### Table of minimum direct gap, ionisation energy and electron affinity for films with (100) faces

For 16 films with (100) faces, we calculated the minimum direct gap, ionisation energy and electron affinity with HSEsol in VASP 6.6.1, and the results are collected below. For the structures, we used geometries relaxed with PBEsol.

```
crystal         crystal structure                    film  minimum direct gap (eV)  ionisation energy (eV)  electron affinity (eV)
TaAs(100)                  I4_1md                   3.4 Å                     0.47                    5.18                     4.7
TiO2(100)                I4_1/amd                   5.7 Å                     4.09                    7.98                     4.3
In2PN(100)                      –   8 Å, P at the surface                     1.63                    5.88                     4.3
HfTiO4(100)                    C2                   9.7 Å                     4.59                    8.82                     4.2
Al5As2P3(100)                Imm2                   7.9 Å                     1.99                    6.13                     4.2
GaIn2As3(100)               I-4m2                   8.4 Å                     1.50                    5.32                     3.8
GaInAs2(100)               Pmn2_1                   8.3 Å                     1.68                    5.42                     3.7
SiGeSn(100)                  C2/m         6.2 Å, H-capped                     1.74                    5.13                     3.4
SnPb2S3(100)                 Immm                   8.3 Å                     1.64                    4.88                     3.4
Bi2SeO2(100)               I4/mmm                   7.7 Å                     2.26                    5.43                     3.3
Mg2Si2SO5(100)                  –  12 Å, S at the surface                     3.68                    6.66                     3.0
AlPS4(100)                    I-4                   5.5 Å                     4.06                    6.92                     2.9
Si5Ge(100)                   Imm2         3.9 Å, H-capped                     2.84                    5.56                     2.7
NaZnP(100)                 P4/nmm                   8.0 Å                     1.38                    4.06                     2.7
YSc2InN4(100)               I-4m2                  11.6 Å                     1.93                    4.33                     2.4
BaZnSO(100)                  Cmcm                   5.9 Å                     3.22                    5.40                     2.2
```

In this set, TaAs(100) has the smallest minimum direct gap, at 0.47 eV, and HfTiO4(100) the largest minimum direct gap, at 4.59 eV. The minimum direct gap and the ionisation energy go roughly together in this table, in that a larger minimum direct gap usually comes with a higher ionisation energy. This does not hold for YSc2InN4(100) and In2PN(100). The minimum direct gap of YSc2InN4(100) is larger (1.93 eV against 1.63 eV), but its ionisation energy of 4.33 eV is lower than the 5.88 eV of In2PN(100). Likewise, BaZnSO(100) and Al5As2P3(100) do not follow the trend. The minimum direct gap of BaZnSO(100) is larger, at 3.22 eV against 1.99 eV for Al5As2P3(100), yet the ionisation energy of BaZnSO(100), 5.40 eV, is lower than that of Al5As2P3(100), 6.13 eV. The mean minimum direct gap is 3.57 eV for the 5 crystals that contain oxygen and 1.90 eV for all the others.